Table of maximum gap near the Fermi level and maximum shift of a host atom for point defects in crystals that contain silicon

The table listed the maximum gap near the Fermi level and maximum shift of a host atom of 12 point defects in crystals that contain silicon, calculated with PBEsol in Quantum ESPRESSO.

| crystal | crystal structure | defect | max. gap near the Fermi level (eV) | max. shift of a host atom (Å) |
|---|---|---|---|---|
| ZrHfSi2O8 | I-4m2 | O interstitial, cell of 37 atoms | 3.8 | 0.730 |
| Si3GeO8 | C2/m | O vacancy (site 1 of 3), cell of 35 atoms | 3.4 | 0.270 |
| ZrSi3O8 | P3 | O vacancy (site 4 of 4), cell of 35 atoms | 3.3 | 0.303 |
| HfTiSi2O8 | P3 | O vacancy (site 4 of 4), cell of 35 atoms | 2.6 | 0.399 |
| Si3Ge3N8 | R3 | Ge vacancy, cell of 27 atoms | 2.3 | 0.124 |
| SiC | wurtzite | C-on-Si antisite, cell of 36 atoms | 2.1 | 0.215 |
| Si3N4 | P6_3/m | Si interstitial, cell of 29 atoms | 1.8 | 0.271 |
| Si5GeN8 | Pm | N vacancy (site 1 of 8), cell of 27 atoms | 1.4 | 0.438 |
| Si5Ge2 | R-3m | Ge-on-Si antisite (site 2 of 5), cell of 42 atoms | 0.4 | 0.040 |
| Si3Ge4 | R3m | Ge-on-Si antisite (site 6 of 6), cell of 42 atoms | 0.4 | 0.046 |
| Si7Ge3 | R3m | Ge-on-Si antisite (site 2 of 7), cell of 40 atoms | 0.3 | 0.038 |
| Si7Ge | P-43m | Li interstitial, cell of 33 atoms | 0.3 | 0.085 |

The largest maximum shift of a host atom was calculated for the O interstitial in ZrHfSi2O8, at 0.730 Å, and the smallest maximum shift of a host atom for the Ge-on-Si antisite in Si7Ge3, at 0.038 Å. A larger maximum gap near the Fermi level mostly went together with a larger maximum shift of a host atom. Compared with the N vacancy in Si5GeN8, the O vacancy in Si3GeO8 had a larger maximum gap near the Fermi level, 3.4 eV against 1.4 eV, but a smaller maximum shift of a host atom, 0.270 Å against 0.438 Å, contrary to the tendency. Another exception was found for the Ge vacancy in Si3Ge3N8 and the Si interstitial in Si3N4. Although the Ge vacancy in Si3Ge3N8 had the larger maximum gap near the Fermi level, at 2.3 eV compared with 1.8 eV for the Si interstitial in Si3N4, its maximum shift of a host atom (0.124 Å) was smaller than that of the Si interstitial in Si3N4 (0.271 Å). The 4 crystals that contain oxygen had a mean maximum shift of a host atom of 0.425 Å, the others a mean of 0.157 Å.